Minimum direct gaps of crystals of space group R-3m

For 13 crystals of space group R-3m, the minimum direct gaps were calculated with PBEsol in FLEUR MaX-R8.1 and are given in the table. Relaxation of the crystal structures had been carried out with HSE06 in advance. The mean atomic mass column follows directly from the formula, not from the calculations.

```
crystal  minimum direct gap (eV)  mean atomic mass (u)
InAgO2                       1.0                  63.7
AlAgSe2                      1.3                  73.2
BaSiF6                       7.6                  34.9
LaCuO2                       2.5                  58.6
NbAgN2                       0.9                  57.2
BaSnF6                       5.1                  46.3
Li4NF                        0.8                  10.1
GaCuO2                       1.7                  41.3
LiNbN2                       1.3                  32.0
GaAgO2                       1.8                  52.4
ScAgO2                       2.8                  46.2
NbCuN2                       0.7                  46.1
SrZrN2                       0.7                  51.7
```

Crystals that contain fluorine, 3 in number, have a mean minimum direct gap of 4.5 eV. For the others the mean is 1.5 eV. Sorting by the minimum direct gap does not bring the mean atomic mass into any recognisable order.